# Table of outward shift of the neighbours and gap between filled and empty levels for selenium vacancies

Listed below are 9 selenium vacancies with their outward shift of the neighbours and gap between filled and empty levels, as obtained from PBE+D3(BJ) calculations in GPAW 26.7.0.

```
crystal       crystal structure                                                defect  mean outward shift of neighbours (Å)  gap between filled and empty levels (eV)
GaSe                     P6_3mc            Se vacancy (site 3 of 4), cell of 47 atoms                                  -0.4                                      0.39
Ga2In2TeSe3                P3m1            Se vacancy (site 1 of 3), cell of 31 atoms                                  -0.3                                      0.22
GaIn3Se4                   P3m1            Se vacancy (site 2 of 4), cell of 31 atoms                                  -0.3                                      0.38
Ga8Se5S3                     Cm            Se vacancy (site 2 of 5), cell of 31 atoms                                  -0.2                                      0.34
W4TeSe7                    P3m1            Se vacancy (site 7 of 7), cell of 35 atoms                                  -0.1                                      0.55
WMo3Te2Se3S3                 Pm            Se vacancy (site 3 of 3), cell of 23 atoms                                   0.0                                      0.00
Sn2Se3S                    C2/m            Se vacancy (site 3 of 3), cell of 23 atoms                                   0.0                                      0.18
GeSn2Se6                   C2/m  Se vacancy (next to 2 Ge and 1 Sn), cell of 26 atoms                                   0.3                                      0.00
Hf2Se3S                    P3m1            Se vacancy (site 1 of 6), cell of 35 atoms                                   0.3                                      0.00
```

The 4 crystals that contain gallium have a mean outward shift of the neighbours of -0.3 Å, the remaining ones a mean of 0.1 Å. The table shows a tendency for the outward shift of the neighbours to be smaller in crystals whose gap between filled and empty levels is larger. Against the trend, the Se vacancy in W4TeSe7, although its gap between filled and empty levels (0.55 eV) is larger than that of the Se vacancy in Ga2In2TeSe3 (0.22 eV), has an outward shift of the neighbours of -0.1 Å, which is larger than the -0.3 Å of the Se vacancy in Ga2In2TeSe3.